### How crystals of space group C2/m that contain silver compare: volumes per atom

Below are calculated volumes per atom for 10 crystals of space group C2/m that contain silver. The calculations used MACE-MPA-0 and ran in MACE 0.3.16. The mean atomic mass is bookkeeping. It follows from the formula of each crystal.

```json
[
  {"crystal": "LiAg3I4", "mean atomic mass (u)": 105, "volume per atom (Å³)": 29.106},
  {"crystal": "CsAg3S2", "mean atomic mass (u)": 87, "volume per atom (Å³)": 25.305},
  {"crystal": "LiAg3Br4", "mean atomic mass (u)": 81, "volume per atom (Å³)": 24.345},
  {"crystal": "Li2AgBr3", "mean atomic mass (u)": 60, "volume per atom (Å³)": 22.739},
  {"crystal": "LiAg4Cl5", "mean atomic mass (u)": 62, "volume per atom (Å³)": 21.381},
  {"crystal": "LiAg3Cl4", "mean atomic mass (u)": 59, "volume per atom (Å³)": 21.144},
  {"crystal": "Ta5Ag3", "mean atomic mass (u)": 154, "volume per atom (Å³)": 17.743},
  {"crystal": "Al3Ag", "mean atomic mass (u)": 47, "volume per atom (Å³)": 16.623},
  {"crystal": "NaAgO2", "mean atomic mass (u)": 41, "volume per atom (Å³)": 13.717},
  {"crystal": "V4Ag2O11", "mean atomic mass (u)": 35, "volume per atom (Å³)": 12.923}
]
```

The volume per atom ranges from 12.923 Å³ for V4Ag2O11 up to 29.106 Å³ for LiAg3I4. Crystals with a higher mean atomic mass mostly have a larger volume per atom as well. The rule is not strict, though.

Ta5Ag3 and LiAg3Br4 go against the trend. The mean atomic mass is 154 u for Ta5Ag3 and 81 u for LiAg3Br4. But the volume per atom is 17.743 Å³ for Ta5Ag3 and 24.345 Å³ for LiAg3Br4, so it is smaller for Ta5Ag3. The series LiAg3Cl4 21.144 Å³, LiAg3Br4 24.345 Å³, LiAg3I4 29.106 Å³ swaps one element for the next one down its group. The volume per atom increases at each step.